### Minimum direct gaps for a set of crystals that contain sulfur

Values: minimum direct gaps of 10 crystals that contain sulfur, obtained from PBEsol+SOC calculations run in VASP. Structures: relaxed with PBEsol before these calculations. Mean atomic mass comes from the formula, not from the calculations.

```
crystal    structure  minimum direct gap (eV)  mean atomic mass (u)
In4TeSeS2         Pm                    1.038                 91.25
Mg3HgSeS3       P3m1                    1.182                 56.08
Ga4TeSeS2         Pm                    1.403                 68.70
Zr2HfGeS8       C222                    0.518                 57.50
HgPbSeS         P3m1                    0.689                129.71
Mg4Se3S        P-43m                    2.500                 45.77
Al4TeSeS2         Pm                    1.558                 47.33
Cd3HgSeS3       P3m1                    0.270                 89.12
PtS         P4_2/mmc                    0.385                113.57
Zn3HgSeS3       P3m1                    0.791                 71.49
```

- Where the minimum direct gap is larger, the mean atomic mass tends to be lower.
- The trend fails for In4TeSeS2 against Zr2HfGeS8. With the larger minimum direct gap (1.038 eV against 0.518 eV), In4TeSeS2 has the higher mean atomic mass (91.25 u against 57.50 u).
- Replacing one element by the next in its group lowers the minimum direct gap each time: Al4TeSeS2 1.558 eV, Ga4TeSeS2 1.403 eV, In4TeSeS2 1.038 eV.
- Of all entries, Mg4Se3S has the largest minimum direct gap, at 2.500 eV, while Cd3HgSeS3 has the smallest, at 0.270 eV.

These calculations do not show whether all of these crystals can be made. Some exist only on paper.